**Maximum atomic spin moments of crystals that contain manganese**

We calculated the maximum atomic spin moments of 12 crystals that contain manganese with r2SCAN+rVV10, running the calculations in VASP. The table gathers the results. The geometry of each crystal comes from an earlier relaxation with PBE, a separate method. The mean atomic mass is listed for convenience. It is taken from the formula, not from the calculations.

| crystal | structure | mean atomic mass (u) | max. spin moment of an atom (μB) |
|---|---|---|---|
| MnAuAs | P4/nmm | 108.94 | 3.976 |
| Mn2CoSn | F-43m | 71.88 | 3.804 |
| MnNi | P4/mmm | 56.82 | 3.835 |
| Mn2FeNi9 | P4/mmm | 57.83 | 3.652 |
| MnPt | P4/mmm | 125.01 | 4.101 |
| Mn2AlCo | F-43m | 48.95 | 3.576 |
| Sr2MnO4 | I4/mmm | 42.02 | 2.759 |
| Sc2MnS4Cl2 | I4/mmm | 38.22 | 3.653 |
| MnSi | P2_13 | 41.51 | 2.218 |
| MnCdS2 | P3m1 | 57.87 | 4.438 |
| MnPd | P4/mmm | 80.68 | 4.157 |
| MnAgAs | P4/nmm | 79.24 | 4.080 |

For maximum atomic spin moment, the table runs from 2.218 μB for MnSi up to 4.438 μB for MnCdS2. As a rough rule, crystals with a higher mean atomic mass also tend to have a larger maximum atomic spin moment. The trend breaks for MnAuAs and MnCdS2: MnAuAs has a higher mean atomic mass (108.94 u, against 57.87 u for MnCdS2), but the maximum atomic spin moment of MnAuAs is smaller, at 3.976 μB against 4.438 μB.